### Crystals of space group C2/m that contain oxygen: density and volume per atom

Table of density and volume per atom for 12 crystals of space group C2/m that contain oxygen. The calculations were done in LAMMPS with rigid-ion Morse. Mean atomic mass is worked out from the formula, not computed in the runs.

| crystal | density (g/cm³) | mean atomic mass (u) | volume per atom (Å³) |
|---|---|---|---|
| Al4SiO8 | 3.7 | 20.3 | 9.24 |
| Sc2Si2O7 | 3.3 | 23.5 | 11.66 |
| Al4GeO8 | 4.1 | 23.7 | 9.57 |
| Mg2ZnO3 | 4.8 | 27.0 | 9.37 |
| Al4SnO8 | 4.4 | 27.3 | 10.21 |
| Li2ZrNiO4 | 4.7 | 28.5 | 10.15 |
| ZrTi3O8 | 4.6 | 30.2 | 11.02 |
| ZrSiGe2O8 | 5.5 | 32.7 | 9.92 |
| Zr3SiO8 | 5.1 | 35.8 | 11.63 |
| ZrTiZn2O6 | 4.9 | 36.6 | 12.44 |
| ZrZnO3 | 5.1 | 40.9 | 13.33 |
| Er2Si2O7 | 5.9 | 45.7 | 12.95 |

The volume per atom of ZrZnO3 is largest in the table at 13.33 Å³, while that of Al4SiO8 is smallest at 9.24 Å³. In most cases the crystal with the larger volume per atom also has the higher mean atomic mass. Compare Sc2Si2O7 with ZrSiGe2O8: volume per atom is 11.66 Å³ and 9.92 Å³, mean atomic mass is 23.5 u and 32.7 u. So Sc2Si2O7 has the larger volume per atom but the lower mean atomic mass. In the series Al4SiO8 9.24 Å³, Al4GeO8 9.57 Å³, Al4SnO8 10.21 Å³, one element moves down its group and the volume per atom increases at every step.